## Crystals of the NiAs type, calculated Young's modulus, product of resistivity and mean free path, elastic constant C13 and lattice parameter c

The table below lists the Young's modulus, product of resistivity and mean free path, elastic constant C13 and lattice parameter c of 8 crystals of the NiAs type, as calculated with r2SCAN in the unnamed plane-wave code.

| crystal | Young's modulus (GPa) | resistivity × mean free path (×10⁻¹⁶ Ω m²) | C13 (GPa) | c (Å) |
|---|---|---|---|---|
| NbC | 352.2 | 9.994 | 170 | 5.353 |
| AuSn | 63.0 | 10.959 | 62 | 5.594 |
| PdSb | 95.0 | 10.278 | 83 | 5.639 |
| PtSb | 95.5 | 10.845 | 102 | 5.519 |
| AlAg | 90.0 | 10.463 | 65 | 8.894 |
| NbAs | 163.4 | 24.736 | 139 | 6.950 |
| ZrTe | 147.3 | 33.303 | 78 | 7.874 |
| AlRh | 196.0 | 7.521 | 155 | 7.850 |

- The elastic constant C13 ranges from 62 GPa for AuSn to 170 GPa for NbC.
- Crystals with a higher elastic constant C13 mostly have a higher Young's modulus as well.
- This does not hold for PdSb and ZrTe. The elastic constant C13 of PdSb is higher (83 GPa against 78 GPa), but its Young's modulus is lower (95.0 GPa against 147.3 GPa).